# Point defects in crystals that contain cobalt: maximum atomic spin moment, maximum shift of a host atom and outward shift of the neighbours

The table lists 9 point defects in crystals that contain cobalt with their maximum atomic spin moment, maximum shift of a host atom and outward shift of the neighbours. We calculate all values with PBEsol in Quantum ESPRESSO.

| crystal | crystal structure | defect | max. spin moment of an atom (μB) | max. shift of a host atom (Å) | mean outward shift of neighbours (Å) |
|---|---|---|---|---|---|
| TaNbCo4 | F-43m | Co-on-Nb antisite, cell of 24 atoms | 1.26 | 0.18 | -0.05 |
| Na2AlCoO4 | C2/m | Co vacancy, cell of 31 atoms | 0.78 | 0.24 | 0.22 |
| AlFe3Co2 | P4/mmm | Fe vacancy (8-fold site), cell of 23 atoms | 2.72 | 0.07 | -0.03 |
| CoNiCu | I4mm | Ni vacancy, cell of 26 atoms | 1.77 | 0.06 | -0.03 |
| CoNi | R-3m | Ni-on-Co antisite, cell of 32 atoms | 1.71 | 0.00 | 0.00 |
| AlCo | R-3m | Co vacancy, cell of 31 atoms | 0.80 | 0.10 | 0.03 |
| Fe7Co | I4/mmm | Co vacancy, −2.4% biaxial strain in the (001) plane, cell of 31 atoms | 2.41 | 0.07 | -0.07 |
| TaCoW2 | F-43m | W vacancy (next to 4 Co and 4 W), cell of 31 atoms | 1.28 | 0.06 | 0.01 |
| FeCo | Cmmm | Fe vacancy, cell of 31 atoms | 2.68 | 0.07 | -0.05 |

The Fe vacancy in AlFe3Co2 has the largest maximum atomic spin moment in the table, at 2.72 μB. The Co vacancy in Na2AlCoO4 has the smallest, at 0.78 μB. As a rule, a larger maximum atomic spin moment comes with a smaller outward shift of the neighbours. The rule is a tendency, not a law. The Co-on-Nb antisite in TaNbCo4 has a maximum atomic spin moment of 1.26 μB and an outward shift of the neighbours of -0.05 Å. The Fe vacancy in AlFe3Co2 has a larger maximum atomic spin moment, 2.72 μB. Its outward shift of the neighbours, -0.03 Å, is nonetheless larger. This pair goes against the trend. The mean maximum atomic spin moment is 2.60 μB for the 3 crystals that contain iron and 1.27 μB for all others.